For this exercise, 9 crystals that contain antimony were calculated with rev-vdW-DF2 in CP2K, and the table gives their Poisson's ratio, longitudinal speed of sound and elastic constant C12.

| crystal | structure | Poisson's ratio | longitudinal speed of sound (km/s) | C12 (GPa) |
|---|---|---|---|---|
| K2Pb2SbP | P3m1 | 0.2547 | 2.7 | 14.0 |
| K2Sn2SbP | P3m1 | 0.2416 | 3.4 | 15.4 |
| BaLiSb | P-6m2 | 0.2145 | 3.6 | 16.7 |
| BaMg2Sb2 | P-3m1 | 0.2294 | 4.0 | 22.4 |
| ScPtSb | half-Heusler | 0.2985 | 4.5 | 84.9 |
| AlSb | zinc blende | 0.2539 | 4.6 | 35.5 |
| InBSbN | P3m1 | 0.2826 | 4.8 | 60.0 |
| ScNiSb | half-Heusler | 0.2402 | 5.4 | 59.1 |
| BSb | zinc blende | 0.1606 | 5.9 | 53.7 |

Of the crystals in the table, ScPtSb has the highest elastic constant C12, 84.9 GPa, and K2Pb2SbP the lowest, 14.0 GPa. If we order the crystals by longitudinal speed of sound, the elastic constant C12 mostly increases along the list as well. Check BSb and ScPtSb for yourself. BSb has the higher longitudinal speed of sound (5.9 km/s, against 4.5 km/s for ScPtSb), yet its elastic constant C12 (53.7 GPa) is lower than that of ScPtSb (84.9 GPa). Calculations of this kind do not tell us whether all of these crystals can be made. Some of them exist only on paper.